Density and mean nearest-neighbour distance of crystals that contain nickel

The table below lists the density and mean nearest-neighbour distance of 9 crystals that contain nickel, as calculated with optB86b-vdW in VASP 6.6.1. The mean atomic mass is determined by the formula alone and does not come from the calculations.

```
crystal     structure  density (g/cm³)  mean atomic mass (u)  mean nearest-neighbour distance (Å)
Ni3IrSi4           Pm             7.81                 60.08                               2.3151
Ni2RuSi6         Immm             5.16                 43.00                               2.3605
Ni6MoSi6       P6/mmm             6.68                 47.43                               2.3692
MnFeNi2Ge2      P-3m1             8.48                 62.24                               2.4205
ZnNiCu2        P4/mmm             8.88                 62.79                               2.5265
FeNiPt           P3m1            13.30                103.21                               2.5275
AlNi4Ge3        Im-3m             7.95                 59.96                               2.5341
NiRu2          P4/nmm            11.39                 86.94                               2.5658
In2Ni3Sn        P-6m2             8.45                 87.40                               2.6245
```

A larger mean nearest-neighbour distance tends to go with a higher mean atomic mass in this table. An exception is found in Ni6MoSi6 and Ni3IrSi4: Ni6MoSi6 has the larger mean nearest-neighbour distance of the two (2.3692 Å against 2.3151 Å), yet its mean atomic mass is lower than that of Ni3IrSi4 (47.43 u against 60.08 u).